**Results for point defects in crystals that contain gallium: distance to the site's neighbours and change in volume per atom**

The table lists the distance to the site's neighbours and change in volume per atom of 16 point defects in crystals that contain gallium, calculated with PET-MAD-S 1.6+D3(BJ) in UPET.

| crystal | crystal structure | defect | mean distance to neighbours (Å) | change in volume (%) |
|---|---|---|---|---|
| GaInP2 | R3m | S-doped, cell of 28 atoms | 2.57 | 0.59 |
| Ga3AlAs4 | P-4m2 | 8.33% Sn, +1% biaxial strain in the (001) plane | 2.60 | 1.10 |
| Ga3InSe3S | P3m1 | 16.7% Hg | 2.67 | 0.87 |
| Al2GaAs2P | P3m1 | S-doped, cell of 24 atoms | 2.44 | −0.92 |
| GaAlAs2 | P3m1 | Sn-doped, cell of 32 atoms | 2.59 | 1.64 |
| Ga3InSe2S2 | P3m1 | 25% Sb | 2.67 | 3.49 |
| Ga2In4As3P3 | P3m1 | 11.1% Se | 2.69 | 1.31 |
| Ga2AsP | Pm | Se-doped, cell of 24 atoms | 2.54 | 0.64 |
| GaBP2 | R3m | Si-doped, cell of 28 atoms | 2.20 | −1.10 |
| GaAs | zinc blende | Pb-doped, cell of 32 atoms | 2.66 | 2.47 |
| Ga4As3P | P-43m | S-doped, cell of 32 atoms | 2.49 | 0.65 |
| Al2Ga2Sb3As | Pm | 25% Pb | 2.84 | 4.16 |
| Al4Ga4SbAs7 | Pm | Zn-doped, cell of 32 atoms | 2.44 | −0.32 |
| Al4GaSb5 | R3m | Se-doped, cell of 40 atoms | 2.62 | −1.00 |
| AlGa5AsP5 | Pm | 10% Pb | 2.59 | 3.16 |
| AlGa3InBP6 | P1 | Ge-doped, cell of 48 atoms | 2.38 | 0.68 |

A larger distance to the site's neighbours mostly goes with a larger change in volume per atom. Compare Se-doped Al4GaSb5 and Ge-doped AlGa3InBP6: distance to the site's neighbours 2.62 Å and 2.38 Å, change in volume per atom −1.00 % and 0.68 %. Despite the larger distance to the site's neighbours, Se-doped Al4GaSb5 has the smaller change in volume per atom. Al2Ga2Sb3As with 25% Pb marks the upper end of the change in volume per atom range with 4.16 %, and Si-doped GaBP2 the lower end with −1.10 %. S-doped GaInP2 and AlGa5AsP5 with 10% Pb are close in distance to the site's neighbours, at 2.57 Å and 2.59 Å, yet their change in volume per atom differs markedly, 0.59 % for S-doped GaInP2 and 3.16 % for AlGa5AsP5 with 10% Pb.